**Formation energy and mean nearest-neighbour distance for crystals of space group I4/mmm that contain bismuth**

This table holds calculated formation energy and mean nearest-neighbour distance of 8 crystals of space group I4/mmm that contain bismuth. Method: PBE, program: VASP.

```
crystal,formation energy (eV/atom),mean nearest-neighbour distance (Å)
LaMnBiAs,-0.636,2.87
CaMnBiAs,-0.519,2.87
PtBi2,-0.112,3.00
NaLaBi,-0.467,3.29
SnBi4,0.123,3.36
HgBi3,0.111,3.42
RbLaBi,-0.543,3.59
K5Sr2Bi3,-0.549,3.63
```

In this table the formation energy and the mean nearest-neighbour distance show no clear relation.